# Calculated Young's modulus and transverse speed of sound across crystals of space group R3m

Using PET-OMat-S in UPET 0.3.1, we calculated the Young's modulus and transverse speed of sound of 10 crystals of space group R3m, and the results are listed below.

| crystal | Young's modulus (GPa) | transverse speed of sound (km/s) |
|---|---|---|
| TiVWC2 | 331.31 | 3.8 |
| Ta2Co9W | 310.03 | 3.1 |
| TiCrCN | 267.16 | 4.3 |
| HfTiN2 | 210.53 | 3.2 |
| VAlC2 | 150.84 | 4.0 |
| CaScTlN2 | 134.92 | 2.9 |
| SiGePbC | 95.99 | 2.4 |
| Al3InSb3As | 68.00 | 2.5 |
| GeS | 57.00 | 2.4 |
| Cd3Hg2SeS4 | 44.44 | 1.7 |

Of all entries, TiCrCN has the highest transverse speed of sound at 4.3 km/s, and Cd3Hg2SeS4 has the lowest transverse speed of sound at 1.7 km/s. On the whole, Young's modulus and transverse speed of sound go together here: where the Young's modulus is higher, the transverse speed of sound is usually higher too. Counterexample: Ta2Co9W, Young's modulus 310.03 GPa, transverse speed of sound 3.1 km/s, against VAlC2, Young's modulus 150.84 GPa, transverse speed of sound 4.0 km/s. The Young's modulus is higher for Ta2Co9W, the transverse speed of sound lower. The 3 crystals that contain titanium have a mean transverse speed of sound of 3.8 km/s. The rest average 2.7 km/s.